**Computed band gaps for crystals of three elements**

Calculations with PBEsol0 in the unnamed code provided the band gaps of the 13 crystals of three elements listed here. Before these calculations, all structures had been relaxed with PBEsol. The mean atomic mass is derived from the composition and does not depend on the calculations.

<table>
<tr><th>crystal</th><th>structure</th><th>mean atomic mass (u)</th><th>band gap (eV)</th></tr>
<tr><td>Ag5BrCl4</td><td>I4/mmm</td><td>76.11</td><td>2.5</td></tr>
<tr><td>Sc3InN4</td><td>Cmmm</td><td>38.21</td><td>2.5</td></tr>
<tr><td>Au5BrCl4</td><td>I4/mmm</td><td>120.66</td><td>0.8</td></tr>
<tr><td>Ba3In2O6</td><td>I4/mmm</td><td>67.06</td><td>3.0</td></tr>
<tr><td>Cu5BrCl4</td><td>I4/mmm</td><td>53.94</td><td>2.8</td></tr>
<tr><td>SiGe3O8</td><td>P3m1</td><td>31.16</td><td>6.2</td></tr>
<tr><td>Na6S5O</td><td>P31m</td><td>26.19</td><td>2.8</td></tr>
<tr><td>TaVO5</td><td>Cm</td><td>44.56</td><td>3.9</td></tr>
<tr><td>Pb2SeS</td><td>P3m1</td><td>131.36</td><td>2.1</td></tr>
<tr><td>Cd2HgSe3</td><td>P3m1</td><td>110.39</td><td>1.2</td></tr>
<tr><td>Mg3ZnO4</td><td>Pm-3m</td><td>25.29</td><td>4.8</td></tr>
<tr><td>Al4InN5</td><td>R-3m</td><td>29.28</td><td>4.9</td></tr>
<tr><td>In2ICl</td><td>C2/m</td><td>98.00</td><td>1.9</td></tr>
</table>

In general, the mean atomic mass is lower where the band gap is larger. Ba3In2O6 and Sc3InN4 run against this tendency. The band gap is 3.0 eV for Ba3In2O6 and 2.5 eV for Sc3InN4, but the mean atomic mass of Ba3In2O6, 67.06 u, is higher than that of Sc3InN4, 38.21 u. Among these crystals, the band gap is largest for SiGe3O8, at 6.2 eV, and smallest for Au5BrCl4, at 0.8 eV. Of the crystals in the table, 5 contain oxygen. Their mean band gap is 4.1 eV, while the others average 2.3 eV.